**Computed formation energy and minimum direct gap across crystals that contain gold**

Calculations with PBEsol in VASP gave the formation energy and minimum direct gap shown here. The set covers 11 crystals that contain gold. The mean atomic mass was not computed in these runs. It is set by the composition.

<table>
<tr><th>crystal</th><th>structure</th><th>mean atomic mass (u)</th><th>formation energy (eV/atom)</th><th>minimum direct gap (eV)</th></tr>
<tr><td>Zn2AlAuTe4</td><td>I-42m</td><td>108</td><td>-0.3166</td><td>0.7</td></tr>
<tr><td>CsAu3Se2</td><td>P-3m1</td><td>147</td><td>-0.3982</td><td>1.8</td></tr>
<tr><td>AlInAu2S4</td><td>P222_1</td><td>83</td><td>-0.4390</td><td>0.7</td></tr>
<tr><td>Zr2AuIrSn2</td><td>R3m</td><td>135</td><td>-0.7829</td><td>1.4</td></tr>
<tr><td>RbLaAu4O8</td><td>I-4</td><td>81</td><td>-1.0780</td><td>1.6</td></tr>
<tr><td>Na3AuO3</td><td>P4_2/mnm</td><td>45</td><td>-1.1287</td><td>2.1</td></tr>
<tr><td>Li2AuCl3</td><td>P-3m1</td><td>53</td><td>-1.1342</td><td>1.9</td></tr>
<tr><td>ScAu2BiO4</td><td>P-3m1</td><td>89</td><td>-1.4371</td><td>1.7</td></tr>
<tr><td>Al4AgAu3O8</td><td>Imm2</td><td>58</td><td>-2.0064</td><td>0.7</td></tr>
<tr><td>Rb2GaAuF6</td><td>Fm-3m</td><td>55</td><td>-2.2351</td><td>0.5</td></tr>
<tr><td>La3AgAu2O6</td><td>C2/m</td><td>85</td><td>-2.2389</td><td>2.6</td></tr>
</table>

No clear trend links the formation energy to the minimum direct gap here. Group 1: the 3 crystals that contain aluminium, mean minimum direct gap 0.7 eV. Group 2: all others, mean minimum direct gap 1.7 eV. The minimum direct gap spans from 0.5 eV for Rb2GaAuF6 to 2.6 eV for La3AgAu2O6.